### Mean nearest-neighbour distance and electron affinity across films that contain bismuth

Here are mean nearest-neighbour distance and electron affinity for 11 films that contain bismuth. None of these are measured. They were calculated with PBE in VASP.

| crystal | crystal structure | film | mean nearest-neighbour distance (Å) | electron affinity (eV) |
|---|---|---|---|---|
| LiBiO3(11-20) | R-3c | 10.9 Å | 1.97 | 7.207 |
| BiVO4(110) | I4_1/amd | 5.2 Å | 1.81 | 4.539 |
| BiSb(11-20) | – | 9 Å, Sb at the surface | 3.00 | 4.207 |
| NaBiS2(100) | Fdd2 | 10.2 Å | 2.69 | 3.875 |
| AlInBiSb(11-20) | R3m | 9.2 Å | 2.76 | 3.850 |
| CuBiSeO(100) | P4/nmm | 7.9 Å | 2.29 | 3.772 |
| Al2Ga2BiSbP2(11-20) | – | 8 Å, Bi at the surface | 2.45 | 3.692 |
| LuYBiAs(11-20) | R3m | 4.2 Å | 2.79 | 3.646 |
| ZnBi(010) | Pbca | 4.1 Å | 2.64 | 3.488 |
| Sr4Bi2O(100) | I4/mmm | 5.1 Å | 2.84 | 2.464 |
| NaBiF4(11-20) | R-3m | 8.2 Å | 2.26 | 2.321 |

There is no clear link between electron affinity and mean nearest-neighbour distance in these data. LiBiO3(11-20) has the largest electron affinity, at 7.207 eV. NaBiF4(11-20) has the smallest, at 2.321 eV.